Here we turn to 9 films with (11-20) faces. Their surface energy and ionisation energy, as calculated with PBE in CP2K, are listed in the table that follows.

| crystal | crystal structure | film | surface energy (J/m²) | ionisation energy (eV) |
|---|---|---|---|---|
| Al2AsP(11-20) | R3m | 4.0 Å | 0.631 | 5.91 |
| KBiO3(11-20) | R-3c | 6.0 Å | 0.507 | 5.73 |
| GaAlP2(11-20) | R3m | 5.8 Å | 0.881 | 5.62 |
| ZnCd3Te2Se2(11-20) | P3m1 | 8.9 Å | 0.104 | 5.50 |
| GaInTe2(11-20) | R-3m | 4.3 Å | 0.121 | 5.26 |
| MnCdPI(11-20) | P3m1 | 3.9 Å | 0.108 | 4.67 |
| Al2CO(11-20) | R3m | 9.7 Å | 1.352 | 4.65 |
| Rb2PdC2(11-20) | P-3m1 | 10.9 Å | 0.289 | 2.20 |
| Cs2PdC2(11-20) | P-3m1 | 5.8 Å | 0.146 | 1.48 |

- Setting the surface energy beside the ionisation energy, we see no recognizable trend in the values of this table.
- The ionisation energy ranges from 1.48 eV for Cs2PdC2(11-20) up to 5.91 eV for Al2AsP(11-20).
- For the 3 crystals that contain carbon, the mean ionisation energy is 2.78 eV, and for all the others it is 5.45 eV.